The table lists the volume per atom, density and formation energy of 7 crystals that contain nitrogen, calculated with rSCAN in VASP. Mean atomic masses come from the formulas, not from the calculations.

```
crystal,volume per atom (Å³),density (g/cm³),formation energy (eV/atom),mean atomic mass (u)
AlSbAsN (R3m),20.535,4.805,0.3477,59
ScAlGaInN4 (Pm),12.890,5.032,-1.0143,39
LaSc6InN8 (C2/m),12.547,5.257,-1.7205,40
YSc3In2N6 (Amm2),12.411,5.992,-1.3667,45
Ti2InN (R3m),14.314,6.513,-1.2178,56
NbMoCN (P3m1),10.775,8.279,-0.4866,54
TaNb2N3 (R32),10.956,10.326,-1.3105,68
```

Where the density is higher, the volume per atom is usually smaller. Ti2InN goes against this: its density is higher than that of LaSc6InN8 (6.513 g/cm³ against 5.257 g/cm³), yet its volume per atom is larger (14.314 Å³ against 12.547 Å³).

Ti2InN has the larger volume per atom, yet it is denser than LaSc6InN8. Its atoms average 56 u, against 40 u for LaSc6InN8, and that difference in mass decides the density. TaNb2N3 has the highest density in the table, 10.326 g/cm³, and AlSbAsN the lowest density, 4.805 g/cm³. Crystals that contain indium (4 in the table) average 5.699 g/cm³ in density, the rest 7.803 g/cm³.